For 11 oxygen interstitials, the defect formation energy, maximum shift of a host atom and gap between filled and empty levels were calculated with r2SCAN using VASP, and the results are given below.

```
crystal	crystal structure	defect	defect formation energy (eV)	max. shift of a host atom (Å)	gap between filled and empty levels (eV)
Si3SnO8	Cmmm	O interstitial, cell of 25 atoms	2.9	0.697	4.43
Si	Ia-3	O interstitial, cell of 33 atoms	-3.3	0.390	0.02
KNbO3	R3m	O interstitial, cell of 36 atoms	1.7	0.671	2.31
Be4CdSe2S3	R3m	O interstitial, cell of 31 atoms	-1.0	0.380	1.97
KSnAs	P6_3mc	O interstitial, cell of 25 atoms	-2.7	0.335	0.66
Li14P2N6O3	P-3	O interstitial, cell of 26 atoms	-0.9	0.607	4.50
Ga3PO7	R3m	O interstitial, cell of 34 atoms	2.3	0.662	3.08
MgO	wurtzite	O interstitial, cell of 49 atoms	1.4	0.751	4.14
HfO2	Pca2_1	O interstitial, cell of 25 atoms	7.7	0.682	4.12
NiCO3	R-3c	O interstitial, cell of 41 atoms	3.6	0.711	1.93
Sc3Al3WO12	R3	O interstitial, cell of 39 atoms	2.5	0.425	0.00
```

The calculated maximum shift of a host atom was largest for the O interstitial in MgO (0.751 Å) and smallest for the O interstitial in KSnAs (0.335 Å). Crystals with a larger maximum shift of a host atom mostly had a higher defect formation energy as well. One exception was the O interstitial in MgO: its maximum shift of a host atom was larger than that of the O interstitial in HfO2 (0.751 Å against 0.682 Å), yet its defect formation energy was lower (1.4 eV against 7.7 eV). Although the O interstitial in KNbO3 and the O interstitial in HfO2 were nearly matched in maximum shift of a host atom (0.671 Å against 0.682 Å), the defect formation energy came out at 1.7 eV for the O interstitial in KNbO3 and 7.7 eV for the O interstitial in HfO2. The 8 crystals that contain oxygen had a mean maximum shift of a host atom of 0.651 Å, the others one of 0.368 Å.

Each defect was neutral, and its energy was calculated for atoms exchanged with the pure elements.